Table of density, formation energy and mean nearest-neighbour distance for crystals that contain aluminium

For 20 crystals that contain aluminium we calculated the density, formation energy and mean nearest-neighbour distance with PW91 in SIESTA 5.4.2, and the results are gathered in the table below. The mean atomic mass is included for reference and is fixed by the formula, not by any calculation.

```
crystal	density (g/cm³)	formation energy (eV/atom)	mean atomic mass (u)	mean nearest-neighbour distance (Å)
AlP2 (P6/mmm)	3.045	0.351	29.6	2.5654
ZrAl5C6 (C2/m)	3.904	0.271	24.8	2.1448
AlCu2Ag (P3m1)	7.659	-0.079	65.5	2.5571
AlInAs2 (P-6m2)	4.637	-0.080	72.9	2.6121
AlMo3 (Immm)	8.352	-0.095	78.7	2.6714
TiAl4W (Amm2)	5.960	-0.236	56.6	2.6964
Sc4AlInFe2 (Pmmm)	4.964	-0.296	54.2	2.7860
AlIn2BN4 (P3m1)	5.478	-0.330	40.4	1.8511
AlGaAsN (P3m1)	4.443	-0.341	46.4	2.0863
SrAl2 (cubic Laves)	3.304	-0.345	47.2	3.0988
ZrTaAlC3 (C2/c)	8.067	-0.411	55.9	2.2140
Sc4AlInOs2 (Pmmm)	7.705	-0.534	87.8	2.8442
Sc4AlInRu2 (Pmmm)	5.751	-0.600	65.5	2.8407
YAlIn2N4 (Cmmm)	6.667	-0.714	50.2	2.2309
Y2Al5InN8 (R-3m)	5.246	-1.169	33.7	2.1632
Sc2Al3GaN6 (P3m1)	4.596	-1.465	27.1	2.1162
AlCuO2 (R3m)	4.418	-1.666	30.6	1.8423
ZnAlTlO4 (R3m)	6.943	-1.826	51.5	1.9850
V3AlO6 (R3)	2.337	-2.141	27.6	1.7493
YAlO3 (R-3c)	5.228	-3.426	32.8	1.9786
```

- The mean nearest-neighbour distance ranges from 1.7493 Å for V3AlO6 up to 3.0988 Å for SrAl2.
- On the whole, the mean nearest-neighbour distance follows the mean atomic mass: where the mean atomic mass is higher, the mean nearest-neighbour distance tends to be larger too.
- ZnAlTlO4 and AlP2 break the pattern: ZnAlTlO4 has the higher mean atomic mass of the two (51.5 u versus 29.6 u), and still its mean nearest-neighbour distance (1.9850 Å) is smaller than that of AlP2 (2.5654 Å).
- AlGaAsN and SrAl2 have nearly the same mean atomic mass, 46.4 u and 47.2 u, yet their mean nearest-neighbour distance differs clearly, at 2.0863 Å and 3.0988 Å.